Each row of the table below is one of 11 point defects in crystals that contain germanium. The columns give the distance to the site's neighbours, change in volume per atom and substitution energy, which we calculated with rev-vdW-DF2 in CP2K 2026.2.

\begin{tabular}{lrrrrr}
\hline
crystal & crystal structure & defect & mean distance to neighbours (Å) & change in volume (\%) & substitution energy (eV) \\
\hline
Ge2Sb2Te5 & P-3m1 & Y-doped, cell of 36 atoms & 3.0831 & 0.39 & -3.1 \\
SiGe2Sn & R3m & Ga-doped, cell of 28 atoms & 2.4683 & -2.01 & -0.3 \\
GePb & zinc blende & As-doped, cell of 32 atoms & 2.8403 & 0.64 & -0.2 \\
Si2Ge3Sn & Pmn2\_1 & Al-doped, cell of 24 atoms & 2.4861 & 0.71 & -0.1 \\
Ge3SnTe3Se & Pm & In-doped, cell of 32 atoms & 3.1420 & -0.78 & 0.1 \\
Ge5Sn3 & R3 & Si-doped, cell of 32 atoms & 2.5028 & -0.49 & 0.3 \\
LaAl2Ge2 & P-3m1 & Lu-doped, cell of 30 atoms & 3.0232 & -1.81 & 0.9 \\
CdGeAs2 & I-42d & Si-doped, cell of 32 atoms & 2.5105 & -0.36 & 1.1 \\
Si7Ge3 & R3m & Sb-doped, cell of 30 atoms & 2.6215 & 1.51 & 1.1 \\
LaPd2Ge2 & I4/mmm & Zr-doped, cell of 25 atoms & 3.3050 & -2.49 & 1.8 \\
Co4SiGe3 & R3 & Sb-doped, cell of 32 atoms & 2.7581 & 3.25 & 2.2 \\
\hline
\end{tabular}

The substitution energy was highest for Sb-doped Co4SiGe3 at 2.2 eV and lowest for Y-doped Ge2Sb2Te5 at -3.1 eV. We also compared the substitution energy with the distance to the site's neighbours, but in this table the two showed no clear relation. All defects were treated as neutral, and their energies were given for atoms exchanged with the pure elements.